### A table of mean nearest-neighbour distance and density for crystals of space group I-4m2

Using PET-OMat-S in UPET, we obtained the mean nearest-neighbour distance and density of 10 crystals of space group I-4m2. The table shows them. Mean atomic masses are taken from the formula alone.

| crystal | mean nearest-neighbour distance (Å) | mean atomic mass (u) | density (g/cm³) |
|---|---|---|---|
| NbMnC | 2.0301 | 53 | 7.02 |
| Ga3SbN2 | 2.1563 | 60 | 5.92 |
| La2Ga5In5Ni | 2.7867 | 97 | 6.74 |
| Ge3SnPb2 | 2.7458 | 125 | 6.44 |
| Sc2GeTe2S2 | 2.7024 | 69 | 4.60 |
| VMnC | 1.9302 | 39 | 6.24 |
| Al3As2P | 2.4392 | 44 | 3.20 |
| TaMnC | 2.0307 | 83 | 11.10 |
| SnSeSN2 | 2.1288 | 52 | 5.38 |
| Zn4CdO5 | 2.0282 | 45 | 5.70 |

The largest mean nearest-neighbour distance in the table belongs to La2Ga5In5Ni (2.7867 Å). The smallest mean nearest-neighbour distance belongs to VMnC (1.9302 Å). A trend links the two properties. When the mean nearest-neighbour distance is larger, the mean atomic mass is usually higher as well. Compare Al3As2P with NbMnC. The mean nearest-neighbour distance of Al3As2P is larger, at 2.4392 Å against 2.0301 Å. But its mean atomic mass is lower, at 44 u against 53 u. TaMnC and Zn4CdO5 nearly match in mean nearest-neighbour distance: 2.0307 Å against 2.0282 Å. In mean atomic mass they do not: 83 u against 45 u.

Calculations of this kind cannot confirm that each crystal can be made. Some of them exist only on paper.